## The elastic constant C44 and mean nearest-neighbour distance of crystals of space group P3m1

For 9 crystals of space group P3m1, the elastic constant C44 and mean nearest-neighbour distance come from calculations with PBEsol in VASP. The table collects them. The mean atomic mass column is not computed. It is fixed by the chemical formula.

```
crystal    C44 (GPa)  mean nearest-neighbour distance (Å)  mean atomic mass (u)
Ca2PCl          2.20                               2.7787                 36.65
Ca2AsCl         3.77                               2.8098                 47.63
Ca2SbCl         5.55                               2.8690                 59.34
CdSnSb2        10.42                               2.7857                118.66
GaAlSb2        22.86                               2.6552                 85.06
Ga2InAs3       30.97                               2.4787                 79.84
CaMg2BiP       36.03                               2.7541                 65.73
Zn4SiGeO8      45.58                               1.8165                 35.02
TiMoSi         48.57                               2.5363                 57.30
```

- In general, a larger mean nearest-neighbour distance goes with a lower elastic constant C44.
- An exception to the trend: Ca2SbCl has a larger mean nearest-neighbour distance than Ca2PCl (2.8690 Å against 2.7787 Å), but a higher elastic constant C44 (5.55 GPa against 2.20 GPa).
- The elastic constant C44 ranges from 2.20 GPa for Ca2PCl to 48.57 GPa for TiMoSi.
- Of the crystals in the table, 3 contain chlorine. They average 3.84 GPa in elastic constant C44. The remaining crystals average 32.41 GPa.
- CdSnSb2 and CaMg2BiP are close in mean nearest-neighbour distance, at 2.7857 Å and 2.7541 Å. In elastic constant C44 they are far apart, at 10.42 GPa and 36.03 GPa.